Calculations with revTPSS in VASP 6.6.1 were carried out for 6 point defects in crystals that contain phosphorus. The table lists the resulting maximum atomic spin moment and maximum gap near the Fermi level. The structures were not relaxed in these runs. They had been relaxed earlier with r2SCAN.

| crystal | crystal structure | defect | max. spin moment of an atom (μB) | max. gap near the Fermi level (eV) |
|---|---|---|---|---|
| ZnSnP2 | I-42d | Nb-doped, cell of 32 atoms | 0.725 | 0.4 |
| NbPO5 | P4/nmm | Sn-doped, cell of 28 atoms | 0.551 | 3.2 |
| Sc2AsPO8 | I-4m2 | Sc vacancy (site 1 of 2), cell of 35 atoms | 0.401 | 3.7 |
| AlGaAsP | R3m | As vacancy, cell of 27 atoms | 0.209 | 1.0 |
| Al4AsP3 | Pm | Al-on-P antisite (site 1 of 3), cell of 32 atoms | 0.165 | 0.8 |
| Al5InP6 | C222 | Al vacancy (site 3 of 3), cell of 23 atoms | 0.141 | 1.0 |

The upper end of the maximum gap near the Fermi level range was 3.7 eV, for the Sc vacancy in Sc2AsPO8. The lower end was 0.4 eV, for Nb-doped ZnSnP2. The maximum gap near the Fermi level and the maximum atomic spin moment appeared unrelated for this set. The mean maximum gap near the Fermi level was 0.9 eV among the 3 crystals that contain aluminium and 2.4 eV among the rest.